We calculate the work function and density of states near the Fermi level of 8 films with (100) faces that contain germanium with LDA in CP2K 2026.2, and the following table reports the results. The crystal structures used here come from an earlier relaxation with PBEsol.

```
crystal,crystal structure,film,work function (eV),DOS within 0.2 eV of the Fermi level (states/eV per atom)
YTiGe(100),P4/nmm,6.0 Å,3.69,1.458
CaMn2Ge2(100),I4/mmm,3.9 Å,3.87,0.967
TiSiGe(100),C2/m,13.7 Å,4.36,0.345
TiVSi2Ge2(100),C2,4.2 Å,4.64,0.590
MgMn2InGe2(100),–,"8 Å, In at the surface",4.64,0.590
Ni2SiGe(100),P2_1,9.2 Å,4.66,0.383
Si3Ge2C(100),I-4m2,9.1 Å,4.75,0.255
Si2GeC(100),Pmn2_1,5.1 Å,4.90,0.447
```

- The table shows a general tendency for the density of states near the Fermi level to drop as the work function grows.
- Si2GeC(100) and TiSiGe(100) depart from the trend. With a work function of 4.90 eV, Si2GeC(100) exceeds TiSiGe(100) (4.36 eV), yet the density of states near the Fermi level of Si2GeC(100), 0.447 states/eV per atom, is higher than that of TiSiGe(100), 0.345 states/eV per atom.
- YTiGe(100) shows the highest density of states near the Fermi level in the table (1.458 states/eV per atom), while Si3Ge2C(100) shows the lowest (0.255 states/eV per atom).
- The 5 crystals that contain silicon have a mean density of states near the Fermi level of 0.404 states/eV per atom, the others one of 1.005 states/eV per atom.